## Table of minimum optical phonon frequency, lattice parameter a and maximum zone-centre phonon frequency without LO shift: crystals of space group P-6m2 that contain sulfur

The table below lists the minimum optical phonon frequency, lattice parameter a and maximum zone-centre phonon frequency without LO shift of 6 crystals of space group P-6m2 that contain sulfur. I calculated all values with rev-vdW-DF2 in VASP 6.6.1.

```json
[
  {"crystal": "WSnS4", "min. optical phonon at Γ (cm⁻¹)": 30.7, "a (Å)": 3.3792, "max. phonon at Γ, no LO shift (cm⁻¹)": 396.97},
  {"crystal": "WMoSe2S2", "min. optical phonon at Γ (cm⁻¹)": 25.9, "a (Å)": 3.2313, "max. phonon at Γ, no LO shift (cm⁻¹)": 416.91},
  {"crystal": "VWS4", "min. optical phonon at Γ (cm⁻¹)": 31.8, "a (Å)": 3.1660, "max. phonon at Γ, no LO shift (cm⁻¹)": 421.86},
  {"crystal": "WMoTe2S2", "min. optical phonon at Γ (cm⁻¹)": 30.3, "a (Å)": 3.3439, "max. phonon at Γ, no LO shift (cm⁻¹)": 422.81},
  {"crystal": "TaCrS4", "min. optical phonon at Γ (cm⁻¹)": 28.0, "a (Å)": 3.1920, "max. phonon at Γ, no LO shift (cm⁻¹)": 461.52},
  {"crystal": "CrMoS4", "min. optical phonon at Γ (cm⁻¹)": 35.9, "a (Å)": 3.1045, "max. phonon at Γ, no LO shift (cm⁻¹)": 490.45}
]
```

Crystals with a higher maximum zone-centre phonon frequency without LO shift mostly have a smaller lattice parameter a. Not every pair follows this. For WMoTe2S2 the maximum zone-centre phonon frequency without LO shift is 422.81 cm⁻¹ and for WMoSe2S2 it is 416.91 cm⁻¹, so WMoTe2S2 has the higher maximum zone-centre phonon frequency without LO shift, yet the lattice parameter a of WMoTe2S2, 3.3439 Å, is larger than that of WMoSe2S2, 3.2313 Å. The lattice parameter a is largest for WSnS4, with 3.3792 Å, and smallest for CrMoS4, with 3.1045 Å.